The table below lists the formation energy, mean nearest-neighbour distance and density of 9 crystals that contain indium, all calculated with MACE-MPA-0 in MACE.

```
crystal	formation energy (eV/atom)	mean nearest-neighbour distance (Å)	density (g/cm³)
In2O3 (Fdd2)	-1.60	2.1258	7.3
In3Sb (Pmm2)	0.03	3.2478	7.0
InTe (I4/mcm)	-0.32	3.0573	5.9
GaIn3Te4 (I422)	-0.28	3.0392	5.9
GaIn5Sb2As4 (Pm)	-0.20	2.6478	5.3
AlIn3Sb4 (Pmm2)	-0.13	2.7691	5.2
Al2In3SbAs4 (R3m)	-0.24	2.5947	4.8
AlGaInAs3 (P3m1)	-0.33	2.5149	4.7
Al2GaIn2As5 (C2)	-0.35	2.5196	4.7
```

The largest mean nearest-neighbour distance in the table belongs to In3Sb, at 3.2478 Å, and the smallest to In2O3, at 2.1258 Å. There is a tendency here: where the formation energy is higher, the mean nearest-neighbour distance is mostly larger as well. One exception is GaIn5Sb2As4 compared with InTe. Although the formation energy of GaIn5Sb2As4 is higher, at −0.20 eV/atom against −0.32 eV/atom, its mean nearest-neighbour distance of 2.6478 Å is smaller than the 3.0573 Å of InTe. Whether all of these crystals can be made is not something such calculations reveal. Some of them exist only on paper.